### A comparison of mean nearest-neighbour distance and density among crystals that contain boron

The entries of the following table give the mean nearest-neighbour distance and density of 10 crystals that contain boron, as computed with revTPSS in VASP. Unlike the other columns, the mean atomic mass does not come from the calculations. It is fixed by the formula of each crystal.

| crystal | mean nearest-neighbour distance (Å) | mean atomic mass (u) | density (g/cm³) |
|---|---|---|---|
| B2AsN (P-4m2) | 1.7799 | 27.64 | 4.806 |
| MgCdB2C2 (Pmm2) | 1.8953 | 30.39 | 4.461 |
| AlBSb2 (P-4m2) | 2.4241 | 70.33 | 4.966 |
| InBP2 (P-4m2) | 2.1750 | 46.89 | 4.385 |
| Sc3In4BN8 (P3m1) | 2.0296 | 44.81 | 5.193 |
| AlBP2 (R3m) | 2.0839 | 24.93 | 2.588 |
| AlBAs2 (P-4m2) | 2.2212 | 46.91 | 4.293 |
| Al3GaB2As6 (P31m) | 2.2396 | 51.82 | 4.396 |
| AlBAs2 (Pmn2_1) | 2.1696 | 46.91 | 4.340 |
| Sc3BBi (Pm-3m) | 2.5224 | 70.93 | 5.824 |

At 2.5224 Å, the mean nearest-neighbour distance of Sc3BBi is largest among these crystals, and at 1.7799 Å, that of B2AsN is smallest. On the whole, the mean nearest-neighbour distance follows the mean atomic mass, with crystals of higher mean atomic mass mostly showing a larger mean nearest-neighbour distance. The trend does not hold for every pair. For MgCdB2C2 the mean atomic mass is 30.39 u, higher than the 24.93 u of AlBP2, but the mean nearest-neighbour distance of MgCdB2C2 is 1.8953 Å, which is smaller than the 2.0839 Å found for AlBP2. It should be kept in mind that such calculations say nothing about whether each of these crystals can be made. Some are known only on paper.